The table below holds the maximum atomic spin moment and maximum gap near the Fermi level of 10 point defects in crystals that contain lithium. All values were calculated with SCAN in VASP 6.6.1. The geometries come from an earlier relaxation with PBEsol.

```
crystal,crystal structure,defect,max. spin moment of an atom (μB),max. gap near the Fermi level (eV)
Li2AlFeO4,Pmn2_1,"S-doped, cell of 32 atoms",4.06,1.791
NaLiNb2O6,R3,"Li-on-Nb antisite (site 1 of 2), cell of 40 atoms",0.72,1.689
LiTaO3,R3c,"Ta-on-Li antisite, cell of 40 atoms",0.70,2.910
Li2H2SeO5,P2_1,10% N,0.60,1.881
Cs2LiInCl4,P4mm,"S-doped, cell of 32 atoms",0.51,2.988
Li8PbO6,R-3,"Li interstitial, cell of 31 atoms",0.22,2.820
LiInSe2,I-42d,"In vacancy, cell of 31 atoms",0.20,1.924
Li2WO4,spinel,"Ta-doped, cell of 28 atoms",0.16,4.735
LiAlO2,R-3m,"25% Cd, +1% biaxial strain in the (0001) plane",0.14,4.712
Li2TaNbO6,R3,"Li vacancy (site 2 of 2), cell of 39 atoms",0.12,3.628
```

The maximum gap near the Fermi level of Ta-doped Li2WO4, 4.735 eV, is the largest in the table, and that of the Li-on-Nb antisite in NaLiNb2O6, 1.689 eV, is the smallest. Where the maximum atomic spin moment is larger, the maximum gap near the Fermi level is mostly smaller. A counterexample is the Ta-on-Li antisite in LiTaO3, whose maximum atomic spin moment of 0.70 μB is larger than the 0.20 μB of the In vacancy in LiInSe2, while its maximum gap near the Fermi level, 2.910 eV, is larger than the 1.924 eV found for the In vacancy in LiInSe2.